Listed below are 8 crystals that contain oxygen with their formation energy, band gap and density, all calculated in GPAW 26.7.0 with WC.

| crystal | formation energy (eV/atom) | band gap (eV) | density (g/cm³) |
|---|---|---|---|
| WO3 (ReO3 type) | −2.17 | 0.560 | 7.002 |
| LiInO (P4/mmm) | −1.14 | 0.000 | 5.703 |
| WO2 (P4_2/mnm) | −1.97 | 0.000 | 10.896 |
| HfO2 (fluorite) | −3.51 | 3.692 | 10.864 |
| HfZn2SnO6 (R3) | −2.08 | 2.374 | 7.612 |
| ReW3O12 (I4mm) | −2.07 | 0.000 | 7.056 |
| Li2NbVO6 (R3) | −2.47 | 2.579 | 4.189 |
| SiO2 (P6_222) | −2.76 | 5.587 | 2.373 |

Crystals with a larger band gap tend to have a lower formation energy, though not in every case. Compared with WO3, HfZn2SnO6 has the larger band gap (2.374 eV against 0.560 eV) and still the higher formation energy (−2.08 eV/atom against −2.17 eV/atom). Averaged over the 3 crystals that contain tungsten, the band gap is 0.187 eV, against 2.846 eV for the rest.